**The maximum gap near the Fermi level and maximum atomic spin moment of point defects in crystals that contain zinc**

The following table holds results for 7 point defects in crystals that contain zinc, namely their maximum gap near the Fermi level and maximum atomic spin moment. These were computed with PBE in GPAW. The calculations start from structures that were relaxed earlier with r2SCAN.

```
crystal,crystal structure,defect,max. gap near the Fermi level (eV),max. spin moment of an atom (μB)
Sr2ZnN2,I4/mmm,"Y-doped, cell of 25 atoms",0.7,0.050
Zn3TeO6,R3,"Te vacancy, cell of 39 atoms",1.4,0.425
InGaZnO4,R3m,"Ga vacancy, cell of 27 atoms",1.5,0.262
ZnWO4,P2/c,12.5% N,1.5,0.272
ZnBeSe2,R3m,"H interstitial, cell of 29 atoms",1.6,0.154
ZnH2O2,–,"H vacancy, sheet, cell of 34 atoms",2.1,0.244
Mg5ZnO6,P31m,"Mg vacancy (site 2 of 2), cell of 35 atoms",2.9,0.215
```

Of the crystals in the table, the Mg vacancy in Mg5ZnO6 has the largest maximum gap near the Fermi level, at 2.9 eV, and Y-doped Sr2ZnN2 has the smallest, at 0.7 eV. For these crystals, the maximum gap near the Fermi level does not follow the maximum atomic spin moment in any clear way.